The values of change in volume per atom and substitution energy below were calculated, not measured. They cover 9 point defects in crystals that contain magnesium and were obtained with PBEsol in VASP.

| crystal | crystal structure | defect | change in volume (%) | substitution energy (eV) |
|---|---|---|---|---|
| MgZn2O3 | P-3m1 | Ag-doped, +3% biaxial strain in the (0001) plane, cell of 24 atoms | 1.4 | 6.02 |
| MgScGaO4 | R3m | Li-doped, cell of 28 atoms | -0.3 | 3.79 |
| MgCdS2 | P4/mmm | P-doped, cell of 32 atoms | 0.1 | 2.61 |
| BaMg2P2 | P-3m1 | Cu-doped, cell of 30 atoms | -1.6 | 2.05 |
| Mg2HgSeS2 | P3m1 | Bi-doped, cell of 24 atoms | 1.4 | 1.86 |
| MgZn2Te3 | P3m1 | As-doped, cell of 24 atoms | -2.1 | 1.33 |
| Mg2ZnCoO4 | Pmm2 | Sb-doped, cell of 32 atoms | 4.7 | 1.16 |
| CaMgNi4 | F-43m | Cd-doped, cell of 24 atoms | 0.2 | 0.27 |
| Mg2Al5 | I4/mmm | Cd-doped, cell of 35 atoms | 0.0 | 0.16 |

No clear pattern links the change in volume per atom to the substitution energy in this set. The mean change in volume per atom is 1.9 % among the 3 crystals that contain oxygen. It is -0.3 % among the others.